Computed maximum zone-centre phonon frequency without LO shift and elastic constant C11 of crystals of space group P3m1 that contain sulfur

We calculated the maximum zone-centre phonon frequency without LO shift and elastic constant C11 of 12 crystals of space group P3m1 that contain sulfur with PBEsol, using SIESTA 5.4.2, and the results are collected in the table.

```
crystal   max. phonon at Γ, no LO shift (cm⁻¹)  C11 (GPa)
Zn4TeS3                                    346        105
Cd2TeS                                     265         69
Cd2SeS                                     269         79
Zn2TeS                                     309         94
ZnHg2S3                                    349         95
Hg2SeS                                     256         72
MgSnPbS3                                   285        104
InCuSeS                                    280         82
Hg4TeS3                                    286         74
Ga2CS                                      626        217
CdHgSeS                                    265         79
ScAgS2                                     364        116
```

If we compare the elastic constant C11 with the maximum zone-centre phonon frequency without LO shift, we find that the two rise together for the most part. MgSnPbS3 does not fit this tendency: its elastic constant C11 is higher than that of Zn2TeS (104 GPa against 94 GPa), yet its maximum zone-centre phonon frequency without LO shift is lower (285 cm⁻¹ against 309 cm⁻¹). No crystal in the table exceeds Ga2CS in elastic constant C11, which reaches 217 GPa there, and none falls below Cd2TeS, at 69 GPa.